Crystals of three elements: calculated maximum zone-centre phonon frequency without LO shift and mean nearest-neighbour distance

Below are maximum zone-centre phonon frequency without LO shift and mean nearest-neighbour distance for 12 crystals of three elements. All numbers come from revPBE calculations run in SIESTA 5.4.2.

| crystal | structure | max. phonon at Γ, no LO shift (cm⁻¹) | mean nearest-neighbour distance (Å) |
|---|---|---|---|
| CsClO4 | F-43m | 995.94 | 1.83 |
| Zr2HfO6 | C2 | 918.23 | 1.97 |
| InBN2 | P-4m2 | 864.94 | 1.81 |
| TiSiO4 | Cmmm | 820.89 | 1.85 |
| HfGeO4 | Cmmm | 755.27 | 1.99 |
| Al2PN | R3m | 622.20 | 2.05 |
| TaNbN2 | Imm2 | 575.24 | 2.23 |
| TaNb2C3 | R32 | 506.88 | 2.28 |
| TaNbP2 | Imm2 | 392.38 | 2.55 |
| TiVGe4 | F222 | 296.21 | 2.64 |
| Ca3SnO | Pm-3m | 275.43 | 2.65 |
| TaNbSb2 | Imm2 | 222.07 | 2.83 |

Between TaNbSb2 (222.07 cm⁻¹) and CsClO4 (995.94 cm⁻¹) lies the whole spread of maximum zone-centre phonon frequency without LO shift in this table. The maximum zone-centre phonon frequency without LO shift mostly runs against the mean nearest-neighbour distance here, with some exceptions. Not every pair fits. CsClO4 has 1.83 Å for the mean nearest-neighbour distance and InBN2 has 1.81 Å, but the maximum zone-centre phonon frequency without LO shift of CsClO4 (995.94 cm⁻¹) is higher than that of InBN2 (864.94 cm⁻¹). The 4 crystals that contain niobium have a mean maximum zone-centre phonon frequency without LO shift of 424.14 cm⁻¹. The others average 693.64 cm⁻¹.